The minimum direct gap and effective electron mass of 20 crystals of space group Cm were calculated with LAK. The program was VASP 6.6.1. The results are in the table. The structures used here come from an earlier relaxation with PBEsol. The mean atomic mass is not a calculated result. It follows from the formula.

| crystal | minimum direct gap (eV) | mean atomic mass (u) | electron mass (mₑ) |
|---|---|---|---|
| Si5Ge5PbC | 0.346 | 60.23 | 0.100 |
| K2Ge2I3Br3 | 0.586 | 84.39 | 0.099 |
| Ge2TeS | 0.649 | 76.23 | 0.123 |
| Cs4P3Cl3 | 0.843 | 73.09 | 2.869 |
| In2Sb2Te3S3 | 0.962 | 95.21 | 0.317 |
| Zn3CdO4 | 0.963 | 46.57 | 0.169 |
| Si9Ge | 1.487 | 32.54 | 0.278 |
| Ga2InBN4 | 1.707 | 40.14 | 0.229 |
| GaIn2P3 | 1.783 | 65.38 | 0.140 |
| AlGa6InN8 | 2.305 | 42.01 | 0.206 |
| Al3GaIn2N6 | 2.465 | 38.70 | 0.243 |
| Li7AgO4 | 2.934 | 18.37 | 0.758 |
| BaSrTi2O6 | 2.956 | 41.67 | 0.859 |
| LaAs3O8 | 3.210 | 40.97 | 1.360 |
| ZrSnPb2O6 | 3.252 | 72.03 | 0.354 |
| Al4GaInN6 | 3.346 | 31.38 | 0.293 |
| AlGaO3 | 4.402 | 28.94 | 0.343 |
| ScAl4GaN6 | 4.419 | 25.55 | 0.319 |
| Al4GaBN6 | 4.862 | 22.71 | 0.354 |
| Y2HfSiO7 | 5.295 | 45.13 | 0.488 |

Of all the crystals, Y2HfSiO7 has the largest minimum direct gap. It is 5.295 eV. At the other end stands Si5Ge5PbC, with 0.346 eV. As a rule, the minimum direct gap is smaller in the crystals whose mean atomic mass is higher. The rule is not strict. The trend fails for ZrSnPb2O6 and Si9Ge. Their mean atomic mass values are 72.03 u and 32.54 u. Their minimum direct gap values are 3.252 eV and 1.487 eV. The minimum direct gap of ZrSnPb2O6 is larger, although its mean atomic mass is higher. Likewise, Y2HfSiO7 does not follow the trend when set beside Li7AgO4. It has a higher mean atomic mass (45.13 u against 18.37 u). Yet its minimum direct gap is larger (5.295 eV against 2.934 eV). 4 crystals in the table contain germanium. Their mean minimum direct gap is 0.767 eV. The other crystals have a mean minimum direct gap of 2.857 eV. Compare Cs4P3Cl3 with ZrSnPb2O6. The mean atomic mass is almost equal, 73.09 u and 72.03 u. But the minimum direct gap is 0.843 eV for Cs4P3Cl3 and 3.252 eV for ZrSnPb2O6.